Poisson's ratio, longitudinal speed of sound and volume per atom computed for crystals that contain nitrogen

Listed below are 6 crystals that contain nitrogen together with their Poisson's ratio, longitudinal speed of sound and volume per atom. All values were obtained from PBEsol calculations performed in SIESTA.

```
crystal  structure  Poisson's ratio  longitudinal speed of sound (km/s)  volume per atom (Å³)
AlN      rock salt            0.150                                11.9                  8.32
ScN      rock salt            0.188                                10.0                 11.17
ZrNbCN      P4/mmm            0.236                                 8.4                 11.49
HfTiN2      P4/mmm            0.240                                 7.3                 10.54
ZnWN2     P6_3/mmc            0.287                                 6.6                  9.81
WN         WC type            0.303                                 6.4                 10.14
```

In this table, the longitudinal speed of sound and the volume per atom show no clear relation.